**Computed bulk modulus, transverse speed of sound and lattice parameter c of selected crystals of space group I-42d that contain oxygen**

The table lists the bulk modulus, transverse speed of sound and lattice parameter c of 10 crystals of space group I-42d that contain oxygen, as calculated at the PBEsol level with Quantum ESPRESSO.

<table>
<tr><th>crystal</th><th>bulk modulus (GPa)</th><th>transverse speed of sound (km/s)</th><th>c (Å)</th></tr>
<tr><td>SnO2</td><td>13.1</td><td>1.19</td><td>7.851</td></tr>
<tr><td>AlAgO2</td><td>127.4</td><td>1.62</td><td>8.255</td></tr>
<tr><td>Cd2GeO4</td><td>78.3</td><td>1.70</td><td>6.875</td></tr>
<tr><td>GeO2</td><td>27.0</td><td>2.21</td><td>7.495</td></tr>
<tr><td>Zn2GeO4</td><td>110.3</td><td>2.65</td><td>6.628</td></tr>
<tr><td>AgBO2</td><td>209.7</td><td>3.50</td><td>6.767</td></tr>
<tr><td>SiO2</td><td>23.2</td><td>3.65</td><td>7.328</td></tr>
<tr><td>NaBO2</td><td>153.3</td><td>5.38</td><td>6.388</td></tr>
<tr><td>LiBO2</td><td>164.8</td><td>6.28</td><td>6.537</td></tr>
<tr><td>CO2</td><td>147.6</td><td>6.30</td><td>5.945</td></tr>
</table>

Where the lattice parameter c is larger, the transverse speed of sound is mostly lower. Not every pair fits. For SiO2 the lattice parameter c is 7.328 Å and the transverse speed of sound is 3.65 km/s. For Zn2GeO4 they are 6.628 Å and 2.65 km/s. The transverse speed of sound of SiO2 is higher, although its lattice parameter c is larger.

The 3 crystals that contain boron have a mean transverse speed of sound of 5.05 km/s, while the mean for the others is 2.76 km/s. A pair with closely matching lattice parameters c is formed by Zn2GeO4 (6.628 Å) and LiBO2 (6.537 Å). Their transverse speeds of sound are nevertheless clearly apart, at 2.65 km/s and 6.28 km/s.